**Tabulated volume per atom, bulk modulus, elastic constant C11 and elastic constant C13 for crystals that contain nickel**

For 15 crystals that contain nickel, the volume per atom, bulk modulus, elastic constant C11 and elastic constant C13 were calculated with MACE-MPA-0 in MACE 0.3.16, and the results are collected in the following table.

```
crystal           structure  volume per atom (Å³)  bulk modulus (GPa)  C11 (GPa)  C13 (GPa)
La2ZnGaNi8            P-6m2                14.994                 121      178.8       82.3
MnFe7Ni5Ir             P4mm                11.667                 180      316.2      141.3
MnCo2Ni2CuPt2        P4/mmm                12.775                 183      261.3      145.2
Ni3RuSi8               R-3m                13.877                 158      194.0      133.6
NiCu3Ir2              P-3m1                12.886                 203      362.7      119.7
CaZrNi6Si4           P6/mmm                13.616                 135      221.0       88.3
NiMoSi2              P4/mmm                12.642                 252      301.6      207.0
NiPd                  P-3m1                13.380                 165      258.0      106.0
NiPd2PtSi4             P4mm                13.672                 168      202.7      123.5
Ni2SeS                P-6m2                14.499                 119      142.7       97.3
NiCu3Pt2              P-3m1                13.383                 178      306.5      112.5
AlCoNi         half-Heusler                13.883                 128      153.7      117.3
CoNi2Pt                P4mm                12.339                 220      376.1      179.5
FeNi4Pd2Pt             P4mm                12.914                 199      269.7      166.0
TiNiSi4              P4/mmm                14.874                 135      214.3      107.1
```

The volume per atom tends to be smaller where the bulk modulus is higher. The tendency does not hold for NiCu3Ir2 and MnFe7Ni5Ir. Here NiCu3Ir2 has the higher bulk modulus (203 GPa, against 180 GPa for MnFe7Ni5Ir), but its volume per atom, 12.886 Å³, is larger than the 11.667 Å³ found for MnFe7Ni5Ir. Among the crystals listed, La2ZnGaNi8 has the largest volume per atom, at 14.994 Å³, whereas the smallest volume per atom, 11.667 Å³, belongs to MnFe7Ni5Ir.